Calculated mean nearest-neighbour distance and surface energy of films with (010) faces

This table contains 17 films with (010) faces together with their mean nearest-neighbour distance and surface energy, each calculated with PET-OMAD-S as implemented in UPET.

```
crystal         crystal structure    film  mean nearest-neighbour distance (Å)  surface energy (J/m²)
V2C(010)                     Pbcn  11.5 Å                               1.9679                  3.468
TiW7(010)                    Cmmm  11.2 Å                               2.6851                  3.268
Ta2WMo2(010)                 Fmmm   9.1 Å                               2.7002                  2.900
TiRe(010)                    Cmmm  18.2 Å                               2.6156                  2.607
Lu2AlGaB8(010)               Amm2   9.2 Å                               1.9549                  2.465
Zr2HfTiN2(010)               Amm2   7.7 Å                               2.1479                  2.173
MgSiN2(010)                Pna2_1  13.0 Å                               1.8019                  2.081
Li2TaSbN4(010)               C2/m   7.7 Å                               2.0448                  2.016
Ti3MoN2(010)                 Imm2   8.3 Å                               2.0010                  1.969
Ta2NbC3(010)                 Immm   4.5 Å                               2.1185                  1.736
Al2CuAg(010)                   Cm   4.4 Å                               2.5313                  1.261
Al2RuN3(010)                 Pmmn   8.3 Å                               2.0093                  1.194
Y2Si2O7(010)               P2_1/c  10.8 Å                               1.7354                  1.062
BaAl2Si2(010)                Pnma   4.3 Å                               2.5932                  0.818
Ga4SbAs2P(010)                 Cm  10.3 Å                               2.4151                  0.617
Ga2Te3(010)                    Cc  14.2 Å                               2.5843                  0.359
KSeCN(010)                   Pbcm  10.0 Å                               1.7493                  0.170
```

The data give no indication of a systematic dependence of the mean nearest-neighbour distance on the surface energy. The largest mean nearest-neighbour distance in the table is found for Ta2WMo2(010), with 2.7002 Å. The smallest mean nearest-neighbour distance is that of Y2Si2O7(010), with 1.7354 Å.